## Densities of states near the Fermi level calculated for crystals of two elements

The following table summarizes the densities of states near the Fermi level of 10 crystals of two elements, as calculated with Elk at the LDA level. All calculations were performed on geometries previously relaxed with r2SCAN. Unlike the other columns, the mean atomic mass is determined by the composition alone and was not calculated.

```
crystal  structure  DOS within 0.2 eV of the Fermi level (states/eV per atom)  mean atomic mass (u)
TaC          P-62m                                                       0.68                  96.5
TaNi3         Pmmn                                                       0.62                  89.3
Cu5Pt         C2/m                                                       0.32                  85.5
TiMo3         Immm                                                       0.66                  83.9
Cu2Sb       P4/nmm                                                       0.30                  83.0
PtO2        rutile                                                       0.52                  75.7
Ni3Mo         Pmmn                                                       0.78                  68.0
NiSi         P2_13                                                       0.33                  43.4
TiSi        P4/nmm                                                       1.09                  38.0
Si3C         P-4m2                                                       0.12                  24.1
```

The lowest density of states near the Fermi level is obtained for Si3C, with 0.12 states/eV per atom, and the highest for TiSi, with 1.09 states/eV per atom. For the crystals in the table, the density of states near the Fermi level gives no clear indication of the mean atomic mass.